### Calculated density, elastic constant C11 and transverse speed of sound of crystals of space group P3m1

The table below lists the density, elastic constant C11 and transverse speed of sound of 17 crystals of space group P3m1, calculated with GFN1-xTB in tblite.

```
crystal	density (g/cm³)	C11 (GPa)	transverse speed of sound (km/s)
Ge5Sn7	5.6	67	1.53
In3As2P	5.3	83	1.77
Si7Ge2Sn7	4.5	72	1.95
Si6GeSn5	4.4	81	2.10
Si2GeSn3	4.8	102	2.12
Ge15Pb	5.3	102	2.24
Ga6As5N	5.1	98	2.29
Al2Ga4As5N	4.7	100	2.31
GaInAsP	4.9	100	2.34
Ga3InAsN3	5.6	119	2.34
AlGa5As6	4.8	84	2.34
AlGaIn4P6	4.1	108	2.62
Al4Ga2As5P	4.1	110	2.75
Al6As5P	3.6	115	2.84
Al6AsP5	2.5	124	3.75
GeC	5.7	318	4.38
B3P2N	3.0	393	6.88
```

- The highest elastic constant C11 in the table belongs to B3P2N (393 GPa), the lowest to Ge5Sn7 (67 GPa).
- In general, the transverse speed of sound is higher where the elastic constant C11 is higher, with some exceptions.
- Not every pair follows the trend, however. Si2GeSn3 has a higher elastic constant C11 than AlGa5As6, with 102 GPa compared with 84 GPa, but its transverse speed of sound of 2.12 km/s is lower than the 2.34 km/s of AlGa5As6.